Calculated density of states at the Fermi level and Fermi velocity of crystals of three elements

Listed are 7 crystals of three elements with their density of states at the Fermi level and Fermi velocity, as calculated by PBEsol in FLEUR MaX-R8.1. All calculations were performed on structures relaxed with PBE.

| crystal | structure | DOS at the Fermi level (states/eV per atom) | mean Fermi velocity (×10⁵ m/s) |
|---|---|---|---|
| FeCoNi2 | P4/mmm | 0.854 | 3.0 |
| NbVSi2 | Cmmm | 0.655 | 4.9 |
| FeCoPd2 | P4/mmm | 0.952 | 3.0 |
| CaCuO2 | P4/mmm | 0.178 | 6.7 |
| WSiGe | I4mm | 0.145 | 4.7 |
| Li2InPd | F-43m | 0.384 | 8.7 |
| HfVSi2 | Cmmm | 0.529 | 3.8 |

A higher density of states at the Fermi level mostly goes with a lower Fermi velocity. An exception is seen for Li2InPd and WSiGe: Li2InPd has the higher density of states at the Fermi level of the two (0.384 states/eV per atom against 0.145 states/eV per atom), yet its Fermi velocity is higher (8.7 ×10⁵ m/s against 4.7 ×10⁵ m/s).